For 10 crystals of space group I4/mmm, I calculated the volume per atom, density and formation energy with PBE in VASP, and the results are in the table below.

| crystal | volume per atom (Å³) | density (g/cm³) | formation energy (eV/atom) |
|---|---|---|---|
| Al3Mo | 15.2 | 4.84 | −0.257 |
| Zr2WC3 | 12.0 | 9.24 | −0.545 |
| Hg2WO4 | 15.7 | 9.82 | −1.098 |
| Ta4AlCo8Ag3 | 13.5 | 11.85 | −0.015 |
| NbMo2 | 16.5 | 9.56 | −0.114 |
| CrW2MoO12 | 13.6 | 5.41 | −1.823 |
| Sc4Sb2O | 20.2 | 5.15 | −1.421 |
| Al4Sn | 19.1 | 3.94 | 0.101 |
| Ca2As | 27.7 | 3.10 | −0.944 |
| Hf4Co4Si7 | 13.9 | 9.14 | −0.790 |

As far as this table goes, knowing the volume per atom tells you little about the formation energy.